A table of point defects in crystals that contain titanium and their distance to the site's neighbours and change in volume per atom

This table covers 8 point defects in crystals that contain titanium. Its columns show the distance to the site's neighbours and change in volume per atom. Each value is the result of a calculation with HSE06, done in the unnamed plane-wave code.

| crystal | crystal structure | defect | mean distance to neighbours (Å) | change in volume (%) |
|---|---|---|---|---|
| LaTiO3 | Pnma | 8.33% F | 2.182 | 2.05 |
| TiN | rock salt | Pt-doped, cell of 54 atoms | 2.303 | 1.32 |
| TiS2 | Fd-3m | 12.5% Se | 2.555 | 0.88 |
| Ti5Si3 | P6_3/mcm | Nb-doped, cell of 48 atoms | 2.618 | 0.34 |
| TiSi2 | Fddd | 25% Mg | 2.780 | 3.65 |
| TiPt3 | P6_3/mmc | 2.78% Au | 2.795 | 0.33 |
| TiAl3 | Cu3Au type | Ge-doped, cell of 32 atoms | 2.798 | -0.03 |
| Ti | hcp | 3.12% Sr | 3.043 | 2.86 |

TiSi2 with 25% Mg has the largest change in volume per atom in the table, at 3.65 %. Ge-doped TiAl3 has the smallest, at -0.03 %. Knowing the distance to the site's neighbours of a crystal in this table tells you little about its change in volume per atom. TiSi2 with 25% Mg and TiPt3 with 2.78% Au have nearly the same distance to the site's neighbours, 2.780 Å and 2.795 Å. Their change in volume per atom differs clearly, though: 3.65 % against 0.33 %.